Below are the calculated minimum optical phonon frequency and lattice parameter a of 11 crystals with the Heusler structure. All values were obtained with MACE-MPA-0 in MACE.

\begin{tabular}{lrr}
\hline
crystal & min. optical phonon at Γ (cm⁻¹) & a (Å) \\
\hline
Mg2CdAu & 60 & 6.75 \\
TiTaCu2 & 89 & 6.16 \\
Zn2NiAu & 104 & 6.11 \\
LiGa2Pt & 119 & 6.15 \\
LiGa2Pd & 127 & 6.18 \\
TiAl2Ni & 151 & 6.04 \\
LiGa2Ni & 151 & 5.91 \\
LiCo2Ge & 188 & 5.64 \\
LiAl2Ir & 193 & 6.02 \\
MnFe2Si & 198 & 5.58 \\
Al2CoRu & 220 & 5.87 \\
\hline
\end{tabular}

Where the minimum optical phonon frequency is higher, the lattice parameter a is usually smaller. The tendency does not hold for LiGa2Pd and Zn2NiAu. The minimum optical phonon frequency of LiGa2Pd is higher, 127 cm⁻¹ against 104 cm⁻¹, but its lattice parameter a, 6.18 Å, is larger than that of Zn2NiAu, 6.11 Å.